**Calculated maximum atomic spin moment and density of states near the Fermi level for films that contain copper**

Calculated data: maximum atomic spin moment and density of states near the Fermi level of 19 films that contain copper. Method: PBE. Program: FLEUR. The calculations use structures relaxed beforehand with PBEsol.

| crystal | crystal structure | film | max. spin moment of an atom (μB) | DOS within 0.2 eV of the Fermi level (states/eV per atom) |
|---|---|---|---|---|
| Fe3Ni5Cu2(110) | – | 9 Å, Cu at the surface | 2.69 | 0.804 |
| Co4CuPd(110) | – | 7 Å, Cu at the surface | 1.89 | 0.911 |
| Co3Cu(100) | I4/mmm | 7.0 Å | 1.84 | 1.111 |
| Co2Cu5(0001) | – | 14 Å, Co at the surface | 1.77 | 0.730 |
| CoCu(001) | P2/m | 18.2 Å | 1.69 | 0.862 |
| CoCu2(001) | I4/mmm | 5.5 Å | 1.66 | 0.858 |
| Co3Cu2(001) | – | 9 Å, Cu at the surface | 1.64 | 0.986 |
| CoCu4(100) | C2/m | 14.6 Å | 1.59 | 0.761 |
| Al2CoNiCu2(10-10) | – | 7 Å, Co at the surface | 1.13 | 0.818 |
| Al2CoCu(110) | P4/mmm | 4.0 Å | 0.65 | 0.648 |
| Ni2Cu(001) | – | 10 Å, Cu at the surface | 0.63 | 1.196 |
| NiCu(10-10) | R-3m | 5.7 Å | 0.61 | 1.052 |
| Ni6CuPt(111) | – | 8 Å, Pt at the surface | 0.60 | 1.506 |
| Ni3Cu(111) | – | 8 Å, Cu at the surface | 0.54 | 1.300 |
| Ni2Cu2Rh(001) | – | 12 Å, Rh at the surface | 0.53 | 1.192 |
| CoCuSi(110) | – | 8 Å, Cu at the surface | 0.39 | 0.732 |
| CuRu3(111) | Cu3Au type | 8.6 Å | 0.33 | 1.655 |
| TiCu2Au(110) | P4/mmm | 8.9 Å | 0.22 | 0.886 |
| TiAlCuIr(110) | – | 8 Å, Ti at the surface | 0.00 | 0.621 |

Sorting by density of states near the Fermi level does not put the maximum atomic spin moment in any clear order.